Computed mean nearest-neighbour distance and lattice parameter c of crystals of space group P-1 that contain platinum

Here we turn to 10 crystals of space group P-1 that contain platinum. Their mean nearest-neighbour distance and lattice parameter c, as listed in the table, come from calculations with PBEsol performed in VASP.

| crystal | mean nearest-neighbour distance (Å) | c (Å) |
|---|---|---|
| FeCuPt2F12 | 1.96 | 8.77 |
| Pd2PtSnTe4 | 2.63 | 8.40 |
| AlAuPt2F12 | 1.90 | 9.51 |
| PdPtAs4 | 2.42 | 6.15 |
| Pt4Se3S | 2.37 | 6.83 |
| AlCuPt2F12 | 1.89 | 8.81 |
| PdPtSe2S2 | 2.28 | 8.04 |
| AgAuPt3 | 2.75 | 6.26 |
| AlAgPt2F12 | 1.90 | 9.43 |
| HfPt8Mo | 2.74 | 7.36 |

The lattice parameter c ranges from 6.15 Å for PdPtAs4 to 9.51 Å for AlAuPt2F12. Broadly speaking, lattice parameter c and mean nearest-neighbour distance move in opposite directions: the crystals whose lattice parameter c is larger mostly show a smaller mean nearest-neighbour distance. A comparison of Pd2PtSnTe4 with Pt4Se3S runs the other way. With 8.40 Å against 6.83 Å, the lattice parameter c of Pd2PtSnTe4 is larger, while its mean nearest-neighbour distance, 2.63 Å against 2.37 Å, is larger. A further exception is provided by HfPt8Mo and PdPtAs4. Although HfPt8Mo has the larger lattice parameter c (7.36 Å against 6.15 Å), its mean nearest-neighbour distance is larger than that of PdPtAs4 (2.74 Å against 2.42 Å).